Using r2SCAN within the unnamed code, we calculated the substitution energy and maximum atomic spin moment of 9 point defects in crystals that contain silicon. The results are collected in the table.

| crystal | crystal structure | defect | substitution energy (eV) | max. spin moment of an atom (μB) |
|---|---|---|---|---|
| WSi2 | I4/mmm | Mn-doped, cell of 27 atoms | 1.31 | 3.679 |
| MgSiN2 | Pna2_1 | Ge-doped, cell of 32 atoms | 7.06 | 0.232 |
| K2Ag2SiGeO6 | C2 | Ni-doped, cell of 36 atoms | 0.31 | 0.944 |
| MgGa2SiN4 | I-42m | Cd-doped, cell of 40 atoms | 3.91 | 0.128 |
| CoSi | CsCl type | Cu-doped, cell of 32 atoms | 1.94 | 0.984 |
| Rh3Si2 | P-3m1 | Fe-doped, cell of 30 atoms | 1.42 | 1.969 |
| Cu2SiS3 | Cc | Fe-doped, cell of 36 atoms | 0.45 | 3.445 |
| YScSi2O7 | C2 | Ga-doped, cell of 33 atoms | 5.88 | 0.607 |
| Si3N4 | P6_3/m | Pd-doped, cell of 42 atoms | 8.96 | 0.698 |

- Among the crystals considered, Pd-doped Si3N4 has the highest substitution energy (8.96 eV), while Ni-doped K2Ag2SiGeO6 has the lowest (0.31 eV).
- Crystals with a higher substitution energy tend to have a smaller maximum atomic spin moment.
- A counterexample is given by Pd-doped Si3N4 and Cd-doped MgGa2SiN4. With a substitution energy of 8.96 eV, Pd-doped Si3N4 exceeds Cd-doped MgGa2SiN4 (3.91 eV) in this respect, but its maximum atomic spin moment, 0.698 μB, is larger than the 0.128 μB found for Cd-doped MgGa2SiN4.
- A comparable exception arises for Mn-doped WSi2 and Ni-doped K2Ag2SiGeO6. The higher substitution energy belongs to Mn-doped WSi2 (1.31 eV, compared with 0.31 eV for Ni-doped K2Ag2SiGeO6), but the maximum atomic spin moment of Mn-doped WSi2, 3.679 μB, is larger than that of Ni-doped K2Ag2SiGeO6, 0.944 μB.
- Averaged over the 3 crystals that contain nitrogen, the substitution energy is 6.64 eV. The other crystals average 1.89 eV.

All defects are neutral, and their energies refer to the exchange of atoms with the pure elements.